We report the maximum shift of a host atom, defect formation energy and outward shift of the neighbours of 11 point defects in crystals that contain manganese, calculated at the PBEsol level with Quantum ESPRESSO.

| crystal | crystal structure | defect | max. shift of a host atom (Å) | defect formation energy (eV) | mean outward shift of neighbours (Å) |
|---|---|---|---|---|---|
| Mn3O4 | I4_1/amd | Mn vacancy (site 2 of 2), cell of 27 atoms | 0.42 | -1.719 | 0.2 |
| MnSnO4 | P2/m | Mn vacancy, cell of 23 atoms | 0.42 | 8.943 | 0.2 |
| BaSrMn2O6 | P6_3/mmc | Mn vacancy, cell of 39 atoms | 0.34 | 5.793 | 0.1 |
| Sr2MnO4 | I4/mmm | Mn vacancy, cell of 27 atoms | 0.29 | 8.543 | 0.2 |
| MnO | R-3m | Mn vacancy, −3.6% biaxial strain in the (0001) plane, cell of 27 atoms | 0.24 | -3.133 | 0.2 |
| Y2Mn2O7 | Fd-3m | Mn vacancy, cell of 43 atoms | 0.22 | 9.815 | 0.2 |
| V2MnO6 | C2/m | O vacancy (site 3 of 3), cell of 26 atoms | 0.20 | 4.136 | 0.0 |
| SrMn2P2 | P-3m1 | Mn vacancy, cell of 29 atoms | 0.12 | 1.538 | 0.1 |
| ZrTiMn2O6 | R3 | Mn-on-Ti antisite, cell of 40 atoms | 0.08 | 4.105 | 0.0 |
| MnIrSb | half-Heusler | Ir-on-Mn antisite, cell of 24 atoms | 0.03 | 0.950 | 0.0 |
| VMn | CsCl type | V-on-Mn antisite, cell of 32 atoms | 0.02 | 1.302 | 0.0 |

The maximum shift of a host atom and the outward shift of the neighbours broadly rise together: where the maximum shift of a host atom is larger, the outward shift of the neighbours is mostly larger. The trend does not hold for the Mn vacancy in BaSrMn2O6 and the Mn vacancy in Y2Mn2O7. Although the Mn vacancy in BaSrMn2O6 has the larger maximum shift of a host atom (0.34 Å versus 0.22 Å), its outward shift of the neighbours of 0.1 Å is smaller than the 0.2 Å of the Mn vacancy in Y2Mn2O7. For the 8 crystals that contain oxygen, the maximum shift of a host atom averages 0.28 Å. The other crystals average 0.06 Å. We consider neutral defects only, and their energies assume atoms are exchanged with the pure elements.